Below are 12 films with (110) faces that contain phosphorus. Their band gap, electron affinity, mean nearest-neighbour distance and surface energy come from calculations with PBEsol, run in GPAW 26.7.0.

| crystal | crystal structure | film | band gap (eV) | electron affinity (eV) | mean nearest-neighbour distance (Å) | surface energy (J/m²) |
|---|---|---|---|---|---|---|
| MgGeP2(110) | I-42d | 6.1 Å | 0.548 | 4.76 | 2.340 | 0.81 |
| GaP(110) | zinc blende | 15.6 Å | 1.044 | 4.29 | 2.361 | 0.87 |
| CdGeP2(110) | I-42d | 6.1 Å | 0.558 | 4.89 | 2.346 | 0.75 |
| AgAsPI(110) | Pmm2 | 5.5 Å | 0.332 | 4.49 | 2.409 | 0.10 |
| InP(110) | zinc blende | 8.3 Å | 1.259 | 3.98 | 2.520 | 0.69 |
| ZnSnP2(110) | I-42d | 4.0 Å | 1.109 | 4.29 | 2.355 | 0.67 |
| In2AsP(110) | I-42d | 8.5 Å | 1.057 | 4.02 | 2.548 | 0.61 |
| BP(110) | zinc blende | 6.4 Å | 0.533 | 5.23 | 1.909 | 2.19 |
| In3As2P(110) | C222_1 | 5.7 Å | 1.203 | 3.56 | 2.557 | 0.65 |
| ZnGeP2(110) | I-42d | 5.8 Å | 0.153 | 5.24 | 2.300 | 0.91 |
| AlP(110) | zinc blende | 9.7 Å | 0.911 | 4.81 | 2.346 | 1.00 |
| ScP(110) | rock salt | 3.7 Å | 0.658 | 4.01 | 2.486 | 1.47 |

The band gap is largest for InP(110) (1.259 eV) and smallest for ZnGeP2(110) (0.153 eV). For most crystals here, the band gap and the electron affinity change in opposite directions. A larger band gap usually comes with a smaller electron affinity. CdGeP2(110) and AgAsPI(110) go against this tendency. CdGeP2(110) has the larger band gap of the two (0.558 eV and 0.332 eV), but its electron affinity of 4.89 eV is larger than that of AgAsPI(110), which is 4.49 eV. Averaged over the 3 crystals that contain indium, the band gap is 1.173 eV. Averaged over all other crystals, it is 0.650 eV.